**Crystals of space group P222_1 that contain sulfur: lattice parameter b, lattice parameter a and formation energy**

This table covers 8 crystals of space group P222_1 that contain sulfur. It shows lattice parameter b, lattice parameter a and formation energy. These were computed with MACE-MPA-0, using MACE. Note on the mass column: it is taken from the formula, not from the calculations.

<table>
<tr><th>crystal</th><th>b (Å)</th><th>a (Å)</th><th>formation energy (eV/atom)</th><th>mean atomic mass (u)</th></tr>
<tr><td>Li2ScInS4</td><td>11.43</td><td>5.7690</td><td>-1.276</td><td>38</td></tr>
<tr><td>Sc2CuAgS4</td><td>11.73</td><td>5.6347</td><td>-1.117</td><td>49</td></tr>
<tr><td>MgZnCd2S4</td><td>11.43</td><td>5.7749</td><td>-0.877</td><td>55</td></tr>
<tr><td>ScInCu2S4</td><td>11.29</td><td>5.5640</td><td>-0.815</td><td>52</td></tr>
<tr><td>ScInAg2S4</td><td>11.33</td><td>6.0002</td><td>-0.774</td><td>63</td></tr>
<tr><td>ScInAu2S4</td><td>12.44</td><td>5.8381</td><td>-0.632</td><td>85</td></tr>
<tr><td>VCrS4</td><td>9.58</td><td>5.5082</td><td>-0.497</td><td>39</td></tr>
<tr><td>GeSnS4</td><td>9.69</td><td>5.8344</td><td>-0.322</td><td>53</td></tr>
</table>

Crystals with a higher mean atomic mass mostly have a larger lattice parameter a as well. ScInCu2S4 and Li2ScInS4 are one exception. The mean atomic mass of ScInCu2S4 is higher (52 u against 38 u). But its lattice parameter a is smaller (5.5640 Å against 5.7690 Å). The largest lattice parameter a in the table belongs to ScInAg2S4. The smallest belongs to VCrS4.